## Calculated volumes per atom of crystals of space group P6/mmm that contain nitrogen

Calculations with PBE in VASP provided the volumes per atom of the 10 crystals of space group P6/mmm that contain nitrogen in the table. The column of mean atomic masses follows from the formulas and requires no calculation of the crystals.

```
crystal   volume per atom (Å³)  mean atomic mass (u)
NbMnN2                    14.8                 43.96
Hf2NbN2                   23.9                 95.58
ZnAlC2N2                  13.6                 24.07
LuSc2N3                   13.0                 51.15
ZnSn2N2                   17.3                 66.16
Li3ZrN2                    9.5                 23.34
Mg3ZrN3                   14.9                 29.45
Sc3Hf2N                   33.7                 84.31
ScB2N3                     7.8                 18.10
BiN                       24.2                111.49
```

The largest volume per atom in the table is found for Sc3Hf2N, with 33.7 Å³. The smallest volume per atom is that of ScB2N3, with 7.8 Å³. A higher mean atomic mass is mostly accompanied by a larger volume per atom in this table. An exception is LuSc2N3: its mean atomic mass is higher than that of Mg3ZrN3 (51.15 u against 29.45 u), yet its volume per atom is smaller (13.0 Å³ against 14.9 Å³).